**Density of states near the Fermi level, formation energy and mean nearest-neighbour distance of crystals that contain aluminium**

For 6 crystals that contain aluminium, the density of states near the Fermi level, formation energy and mean nearest-neighbour distance were calculated with r2SCAN+D3(BJ)+SOC. The program used was the unnamed code. The table below shows the results. Only the mean atomic mass does not come from the calculations. It is computed from the formula.

```
crystal	structure	DOS within 0.2 eV of the Fermi level (states/eV per atom)	formation energy (eV/atom)	mean atomic mass (u)	mean nearest-neighbour distance (Å)
Al7Ag	Cmmm	0.302	0.03	37	2.779
Al7Ir	Cmmm	0.313	-0.25	48	2.729
Al7Cu	Cmmm	0.316	-0.01	32	2.731
Al2WMo5	P-4m2	0.429	-0.23	90	2.534
Al7Ru	Cmmm	0.448	-0.20	36	2.717
Al2RuMo5	P-4m2	0.547	-0.25	79	2.510
```

Among these crystals, the density of states near the Fermi level ranges from 0.302 states/eV per atom for Al7Ag to 0.547 states/eV per atom for Al2RuMo5. The table shows a tendency for the mean nearest-neighbour distance to decrease as the density of states near the Fermi level increases. Some crystals do not fit this tendency. Al7Cu and Al7Ir do not follow this tendency. Al7Cu has the higher density of states near the Fermi level (0.316 states/eV per atom against 0.313 states/eV per atom), but its mean nearest-neighbour distance is larger (2.731 Å against 2.729 Å).